Table of Debye temperature, Poisson's ratio, shear modulus and formation energy for crystals of space group Pm

For each of 11 crystals of space group Pm, the file records the Debye temperature, Poisson's ratio, shear modulus and formation energy as calculated with PET-OMat-S+D3(BJ) using UPET.

```json
[
  {"crystal": "CsSrI2Cl", "elastic Debye temperature (K)": 115, "Poisson's ratio": 0.3389, "shear modulus (GPa)": 5.6, "formation energy (eV/atom)": -2.142},
  {"crystal": "Mn3HgSeS3", "elastic Debye temperature (K)": 203, "Poisson's ratio": 0.3837, "shear modulus (GPa)": 14.4, "formation energy (eV/atom)": -0.480},
  {"crystal": "BiSb3Te6", "elastic Debye temperature (K)": 158, "Poisson's ratio": 0.2745, "shear modulus (GPa)": 16.0, "formation energy (eV/atom)": -0.151},
  {"crystal": "Zn3Cd3Te4S2", "elastic Debye temperature (K)": 196, "Poisson's ratio": 0.3381, "shear modulus (GPa)": 17.4, "formation energy (eV/atom)": -0.448},
  {"crystal": "Zn2TeSe", "elastic Debye temperature (K)": 238, "Poisson's ratio": 0.3052, "shear modulus (GPa)": 24.4, "formation energy (eV/atom)": -0.507},
  {"crystal": "In4SbAsP2", "elastic Debye temperature (K)": 238, "Poisson's ratio": 0.2972, "shear modulus (GPa)": 24.9, "formation energy (eV/atom)": -0.104},
  {"crystal": "ScAl4Ga2InP8", "elastic Debye temperature (K)": 389, "Poisson's ratio": 0.3144, "shear modulus (GPa)": 33.4, "formation energy (eV/atom)": -0.501},
  {"crystal": "Al4SbAsP2", "elastic Debye temperature (K)": 382, "Poisson's ratio": 0.2891, "shear modulus (GPa)": 35.5, "formation energy (eV/atom)": -0.351},
  {"crystal": "Ga4SbAsP2", "elastic Debye temperature (K)": 328, "Poisson's ratio": 0.2555, "shear modulus (GPa)": 38.5, "formation energy (eV/atom)": -0.241},
  {"crystal": "Al2AsP", "elastic Debye temperature (K)": 443, "Poisson's ratio": 0.2754, "shear modulus (GPa)": 42.6, "formation energy (eV/atom)": -0.487},
  {"crystal": "SiGeSnN4", "elastic Debye temperature (K)": 496, "Poisson's ratio": 0.2809, "shear modulus (GPa)": 62.6, "formation energy (eV/atom)": -0.317}
]
```

The highest Debye temperature in the table belongs to SiGeSnN4 (496 K), and the lowest to CsSrI2Cl (115 K). There is a broad tendency for a higher shear modulus to go with a higher Debye temperature. One counter-example is Ga4SbAsP2, whose shear modulus of 38.5 GPa is higher than the 33.4 GPa of ScAl4Ga2InP8. Even so, its Debye temperature is lower, at 328 K compared with 389 K. The mean Debye temperature is 405 K for the 3 crystals that contain aluminium and 246 K for those that do not. Moving down the group in the series Al4SbAsP2 382 K, Ga4SbAsP2 328 K, In4SbAsP2 238 K, the Debye temperature goes down with each step.